## Table of gap between filled and empty levels and maximum atomic spin moment for point defects in crystals that contain gallium

Here are 7 point defects in crystals that contain gallium. The columns show gap between filled and empty levels and maximum atomic spin moment. These are calculated values. The method is SCAN, and the program is VASP 6.6.1. The structures came from an earlier relaxation. That relaxation used PBE.

```json
[
  {"crystal": "ScAlGa2N4", "crystal structure": "R3m", "defect": "Ga vacancy (site 2 of 2), +0.8% biaxial strain in the (0001) plane, cell of 31 atoms", "gap between filled and empty levels (eV)": 0.000, "max. spin moment of an atom (μB)": 0.381},
  {"crystal": "Ga2In3As4P", "crystal structure": "R3m", "defect": "In vacancy (next to 3 As and 1 P), cell of 29 atoms", "gap between filled and empty levels (eV)": 0.000, "max. spin moment of an atom (μB)": 0.142},
  {"crystal": "AlGaInN3", "crystal structure": "Pmm2", "defect": "In vacancy (site 2 of 2), cell of 23 atoms", "gap between filled and empty levels (eV)": 0.442, "max. spin moment of an atom (μB)": 0.527},
  {"crystal": "ScGaO3", "crystal structure": "R-3", "defect": "Sn-doped, cell of 40 atoms", "gap between filled and empty levels (eV)": 0.163, "max. spin moment of an atom (μB)": 0.342},
  {"crystal": "GaInO3", "crystal structure": "R-3", "defect": "In vacancy, cell of 39 atoms", "gap between filled and empty levels (eV)": 0.179, "max. spin moment of an atom (μB)": 0.563},
  {"crystal": "Al3GaO6", "crystal structure": "R3", "defect": "8.33% Sn", "gap between filled and empty levels (eV)": 0.127, "max. spin moment of an atom (μB)": 0.361},
  {"crystal": "AlGa5N6", "crystal structure": "P31m", "defect": "Al interstitial, cell of 37 atoms", "gap between filled and empty levels (eV)": 0.000, "max. spin moment of an atom (μB)": 0.205}
]
```

Consider the crystals that contain indium. There are 3 of them. On average their gap between filled and empty levels is 0.207 eV, against 0.073 eV for the others. Compare the maximum atomic spin moment with the gap between filled and empty levels. Crystals with a larger maximum atomic spin moment mostly have a larger gap between filled and empty levels too. This is a tendency, not a rule. Not every pair fits. The Ga vacancy in ScAlGa2N4 has the larger maximum atomic spin moment, 0.381 μB compared with 0.342 μB for Sn-doped ScGaO3. Its gap between filled and empty levels, 0.000 eV, is smaller than the 0.163 eV of Sn-doped ScGaO3.